### Defect formation energy and maximum gap near the Fermi level of point defects in crystals that contain carbon

The values of defect formation energy and maximum gap near the Fermi level in this table are calculated, not measured. They come from PBE runs in Quantum ESPRESSO for 6 point defects in crystals that contain carbon.

```
crystal  crystal structure                               defect  defect formation energy (eV)  max. gap near the Fermi level (eV)
Si2CN4                Aea2         Si vacancy, cell of 27 atoms                        11.437                                 3.7
C                  diamond    Li interstitial, cell of 33 atoms                         8.325                                 4.0
CaCN2                 R-3m    C-on-N antisite, cell of 32 atoms                         3.781                                 3.0
LiC                   Immm     C interstitial, cell of 33 atoms                         1.860                                 1.5
ScAlCS                Pmm2  Al-on-Sc antisite, cell of 32 atoms                         0.788                                 0.7
B2SeC                  R3m         Se vacancy, cell of 27 atoms                         0.422                                 1.5
```

The Li interstitial in C has the largest maximum gap near the Fermi level in the table, at 4.0 eV. The Al-on-Sc antisite in ScAlCS has the smallest, at 0.7 eV. A larger maximum gap near the Fermi level usually goes with a higher defect formation energy here. This is a tendency, not a strict rule. The Li interstitial in C and the Si vacancy in Si2CN4 do not fit the tendency. The maximum gap near the Fermi level is 4.0 eV for the Li interstitial in C and 3.7 eV for the Si vacancy in Si2CN4. The defect formation energy is 8.325 eV for the Li interstitial in C and 11.437 eV for the Si vacancy in Si2CN4, so the defect formation energy of the Li interstitial in C is lower.